For 11 crystals of space group Pa-3 we computed the mean nearest-neighbour distance and density at the AM05 level in VASP 6.6.1. The results are given in the following table.

| crystal | mean nearest-neighbour distance (Å) | density (g/cm³) |
|---|---|---|
| SnS2O6 | 1.61 | 3.55 |
| GeN2 | 1.63 | 6.42 |
| MgO2 | 1.68 | 3.28 |
| SnSe2O6 | 1.76 | 4.31 |
| SiO2 | 1.82 | 4.52 |
| SnTe2O6 | 1.91 | 4.97 |
| ReTe2 | 2.66 | 10.85 |
| WTe2 | 2.71 | 10.16 |
| MoTe2 | 2.75 | 7.93 |
| TaTe2 | 2.78 | 9.30 |
| NbTe2 | 2.79 | 7.39 |

As a rule of thumb for this table, the larger the mean nearest-neighbour distance, the higher the density, although the trend is not strict. For NbTe2 against ReTe2 it works the other way: the larger mean nearest-neighbour distance belongs to NbTe2 (2.79 Å against 2.66 Å), but the density of NbTe2 is lower (7.39 g/cm³ against 10.85 g/cm³). We can follow one group of the periodic table in the series SnS2O6 3.55 g/cm³, SnSe2O6 4.31 g/cm³, SnTe2O6 4.97 g/cm³. With each step down, the density rises. The density is highest for ReTe2 (10.85 g/cm³) and lowest for MgO2 (3.28 g/cm³). Among the 5 crystals that contain oxygen, the mean density comes to 4.13 g/cm³. The other crystals reach a mean of 8.68 g/cm³.